Computed work function and net spin moment per atom for films that contain manganese

This table gives calculated values, not measured ones: the work function and net spin moment per atom of 7 films that contain manganese, obtained with vdW-DF2 in SIESTA 5.4.2. All calculations use structures relaxed beforehand with PBEsol.

```
crystal,crystal structure,film,work function (eV),net moment per atom (μB)
NbMnIr2(101),–,"9 Å, Mn at the surface",4.34,0.825
MnNi(110),CsCl type,8.1 Å,4.39,2.147
Mn2CoPd(110),P4/mmm,4.1 Å,4.61,2.321
MnFe2NiPt2(110),P4/mmm,7.6 Å,4.67,1.854
MnCo2Si(110),Heusler,7.9 Å,4.68,1.126
MnSb(10-10),NiAs type,6.9 Å,4.75,1.643
Mn2SeS(11-20),P3m1,6.0 Å,5.18,2.164
```

The largest net spin moment per atom belongs to Mn2CoPd(110) (2.321 μB), the smallest to NbMnIr2(101) (0.825 μB). In this table, the net spin moment per atom and the work function show no clear relation.